# Crystals that contain tellurium: calculated density and mean nearest-neighbour distance

The table below lists the density and mean nearest-neighbour distance of 11 crystals that contain tellurium, as calculated with rev-vdW-DF2 in CP2K 2026.2. The mean atomic mass is taken from the chemical formula and does not depend on the calculations.

```
crystal      structure  mean atomic mass (u)  density (g/cm³)  mean nearest-neighbour distance (Å)
W4Te7Se           P3m1                   142             9.12                               2.7257
ZrSnTe          P4/nmm                   113             7.47                               3.0340
NbWTe2S2         P-6m2                    99             7.42                               2.6377
WSnTe4            P2/m                   135             7.36                               2.7954
ReMo3Te4S4          Pm                    93             7.07                               2.5477
NbMo3Te6Se2         Cm                   109             6.99                               2.6772
HfMoTeS3          P3m1                    83             6.41                               2.5531
NbGaTe2Se2       P-6m2                    96             6.41                               2.7406
Ge2BiSbTe5         R3m                   124             6.30                               3.0025
NbTeS              R3m                    84             5.94                               2.6017
Ca3Te2Se         P-6m2                    76             4.14                               3.1020
```

- Comparing the columns shows that a higher density mostly accompanies a higher mean atomic mass, even if the pattern has exceptions.
- The comparison between Ge2BiSbTe5 and ReMo3Te4S4 departs from this pattern, since Ge2BiSbTe5 has the higher mean atomic mass, 124 u against 93 u, while its density is lower, 6.30 g/cm³ against 7.07 g/cm³.
- With a volume per atom of 32.603 Å³ against 21.766 Å³, the atoms of Ge2BiSbTe5 take up more room than those of ReMo3Te4S4. As density is the mean atomic mass divided by this volume, it is this difference that makes Ge2BiSbTe5 the less dense crystal despite its heavier atoms.
- The comparison of WSnTe4 with ZrSnTe gives another exception. Although the mean atomic mass of WSnTe4 is higher at 135 u, against 113 u for ZrSnTe, its density of 7.36 g/cm³ is lower than the 7.47 g/cm³ found for ZrSnTe.
- Averaged over the 3 crystals that contain tungsten, the density is 7.97 g/cm³. For the rest of the table the mean is 6.34 g/cm³.
- Looking at the density column, W4Te7Se stands at the top with 9.12 g/cm³, whereas Ca3Te2Se, at 4.14 g/cm³, has the lowest density of the table.